# Elastic constant C11 and elastic constant C33 of crystals of three elements

For 12 crystals of three elements I have put together the elastic constant C11 and elastic constant C33 below. None of these numbers are measured. They come from PET-OMat-S calculations run in UPET. I should add that the mean atomic mass was not calculated in the runs. You get it from the formula alone.

```
crystal,structure,C11 (GPa),C33 (GPa),mean atomic mass (u)
Zr5C2N3,R-3m,420.4,394.8,52.22
YNbN2,P6_3/mmc,408.0,426.8,52.46
VSiC2,R3m,351.7,380.1,25.76
HfNbO4,P-4m2,344.5,230.6,55.90
Zr3W2Si3,P6_3/mcm,306.4,384.1,90.70
VPdSi,P-62m,252.6,176.4,61.82
LaZn2Re,P4/mmm,103.7,144.3,113.97
Zn3CdSe4,P-4m2,89.6,74.1,78.05
MnWSb2,P-3m1,71.2,125.8,120.57
SrPbP,P-6m2,67.3,64.0,108.60
ScAlSb2,P3m1,55.1,76.6,78.86
NaAgCl2,R-3m,46.6,42.6,50.44
```

On the whole, the elastic constant C11 goes up with the elastic constant C33: where the elastic constant C33 is higher, the elastic constant C11 is mostly higher too. An example that does not fit is YNbN2, whose elastic constant C33 of 426.8 GPa is higher than the 394.8 GPa of Zr5C2N3, while its elastic constant C11, at 408.0 GPa, is lower than the 420.4 GPa of Zr5C2N3. Zr5C2N3 has the highest elastic constant C11 in the table, at 420.4 GPa. The lowest elastic constant C11 belongs to NaAgCl2, at 46.6 GPa.